Computed surface energy and mean nearest-neighbour distance, films that contain copper

Calculations with PET-OMat-S in UPET 0.3.1 gave the surface energy and mean nearest-neighbour distance of the 7 films that contain copper in this table.

```
crystal            crystal structure    film  surface energy (J/m²)  mean nearest-neighbour distance (Å)
NiCu2(010)                      Immm   3.6 Å                    1.9                                 2.45
CoCuSi2(100)                  Pmn2_1   6.8 Å                    1.5                                 2.25
ScHfCu2(110)                  P4/mmm  11.3 Å                    1.4                                 2.68
Cu5Au2(100)                     C2/m   8.7 Å                    1.2                                 2.56
Nb2CoCuSn2(11-20)               P3m1   4.3 Å                    1.2                                 2.60
Cu2O(111)                      Pn-3m   4.9 Å                    0.8                                 1.84
CrCuSe2(11-20)                   R3m   7.4 Å                    0.5                                 2.39
```

Of these, ScHfCu2(110) has the largest mean nearest-neighbour distance (2.68 Å) and Cu2O(111) the smallest mean nearest-neighbour distance (1.84 Å). Across this table, surface energy and mean nearest-neighbour distance vary without a clear connection.